Listed below are 9 films with (110) faces with their band gap, electron affinity and ionisation energy. These are calculated values, obtained with AM05 in SIESTA. All structures had first been relaxed with PBEsol, and the calculations were made on those.

```json
[
  {"crystal": "YScN2(110)", "crystal structure": "P4/mmm", "film": "4.7 Å", "band gap (eV)": 0.24, "electron affinity (eV)": 2.23, "ionisation energy (eV)": 2.5},
  {"crystal": "Sn2SeS(110)", "crystal structure": "–", "film": "8 Å, S at the surface", "band gap (eV)": 0.72, "electron affinity (eV)": 3.70, "ionisation energy (eV)": 4.4},
  {"crystal": "SiGe(110)", "crystal structure": "zinc blende", "film": "13.7 Å, H-capped", "band gap (eV)": 0.95, "electron affinity (eV)": 3.36, "ionisation energy (eV)": 4.3},
  {"crystal": "Pb3Te2Se(110)", "crystal structure": "I4/mmm", "film": "6.3 Å", "band gap (eV)": 1.04, "electron affinity (eV)": 3.34, "ionisation energy (eV)": 4.4},
  {"crystal": "GeO2(110)", "crystal structure": "rutile", "film": "15.7 Å", "band gap (eV)": 1.29, "electron affinity (eV)": 6.34, "ionisation energy (eV)": 7.6},
  {"crystal": "SiC(110)", "crystal structure": "zinc blende", "film": "15.4 Å, H-capped", "band gap (eV)": 1.55, "electron affinity (eV)": 3.40, "ionisation energy (eV)": 5.0},
  {"crystal": "HfNF(110)", "crystal structure": "half-Heusler", "film": "5.4 Å", "band gap (eV)": 2.77, "electron affinity (eV)": 2.00, "ionisation energy (eV)": 4.8},
  {"crystal": "NaC(110)", "crystal structure": "I4_1/acd", "film": "7.1 Å", "band gap (eV)": 3.49, "electron affinity (eV)": 1.13, "ionisation energy (eV)": 4.6},
  {"crystal": "Lu2Si2O7(110)", "crystal structure": "C2/m", "film": "10.6 Å", "band gap (eV)": 4.27, "electron affinity (eV)": 2.21, "ionisation energy (eV)": 6.5}
]
```

The ionisation energy and the band gap tend to rise together: crystals with a higher ionisation energy mostly show a larger band gap. This does not hold for GeO2(110) and NaC(110). The ionisation energy of GeO2(110) is higher, at 7.6 eV against 4.6 eV, but its band gap is smaller, at 1.29 eV against 3.49 eV. The highest ionisation energy belongs to GeO2(110) (7.6 eV), and the lowest ionisation energy to YScN2(110) (2.5 eV).